## Computed change in volume per atom and substitution energy for a set of lead-doped crystals

The following table collects change in volume per atom and substitution energy for 14 lead-doped crystals. These are calculated values, obtained with PBEsol using the unnamed code.

```json
[
  {"crystal": "WSi2", "crystal structure": "I4/mmm", "defect": "Pb-doped, cell of 48 atoms", "change in volume (%)": 2.78, "substitution energy (eV)": 7.7},
  {"crystal": "NbN", "crystal structure": "NiAs type", "defect": "Pb-doped, cell of 36 atoms", "change in volume (%)": 2.56, "substitution energy (eV)": 6.4},
  {"crystal": "La2ScInO6", "crystal structure": "P2_1/c", "defect": "Pb-doped, cell of 40 atoms", "change in volume (%)": 1.97, "substitution energy (eV)": 2.9},
  {"crystal": "Al3Pt2", "crystal structure": "P-3m1", "defect": "Pb-doped, cell of 45 atoms", "change in volume (%)": 1.58, "substitution energy (eV)": 2.4},
  {"crystal": "FeNi3", "crystal structure": "Cu3Au type", "defect": "Pb-doped, cell of 32 atoms", "change in volume (%)": 3.77, "substitution energy (eV)": 2.2},
  {"crystal": "FeCo", "crystal structure": "CsCl type", "defect": "Pb-doped, cell of 32 atoms", "change in volume (%)": 2.81, "substitution energy (eV)": 2.0},
  {"crystal": "Ga2In2AsN3", "crystal structure": "R3m", "defect": "Pb-doped, cell of 32 atoms", "change in volume (%)": 1.51, "substitution energy (eV)": 2.0},
  {"crystal": "GaAlAs2", "crystal structure": "P3m1", "defect": "Pb-doped, cell of 48 atoms", "change in volume (%)": 1.89, "substitution energy (eV)": 1.7},
  {"crystal": "GaIn2AsP2", "crystal structure": "Cm", "defect": "Pb-doped, cell of 36 atoms", "change in volume (%)": 1.39, "substitution energy (eV)": 1.4},
  {"crystal": "Al", "crystal structure": "I4/mmm", "defect": "Pb-doped, cell of 36 atoms", "change in volume (%)": 2.89, "substitution energy (eV)": 1.4},
  {"crystal": "AlSb", "crystal structure": "zinc blende", "defect": "Pb-doped, cell of 54 atoms", "change in volume (%)": 1.27, "substitution energy (eV)": 1.2},
  {"crystal": "GaInSb2", "crystal structure": "R3m", "defect": "Pb-doped, cell of 32 atoms", "change in volume (%)": 1.30, "substitution energy (eV)": 0.9},
  {"crystal": "Au5Sn", "crystal structure": "R32", "defect": "Pb-doped, cell of 24 atoms", "change in volume (%)": 0.94, "substitution energy (eV)": 0.6},
  {"crystal": "Sn", "crystal structure": "diamond", "defect": "Pb-doped, cell of 32 atoms", "change in volume (%)": 0.58, "substitution energy (eV)": 0.4}
]
```

Crystals with a higher substitution energy tend to have a larger change in volume per atom as well. An exception is Pb-doped Al3Pt2. Its substitution energy (2.4 eV) is higher than that of Pb-doped Al (1.4 eV), while its change in volume per atom (1.58 %) is smaller than that of Pb-doped Al (2.89 %). The change in volume per atom of Pb-doped FeNi3, 3.77 %, is the largest in the table, while that of Pb-doped Sn, 0.58 %, is the smallest.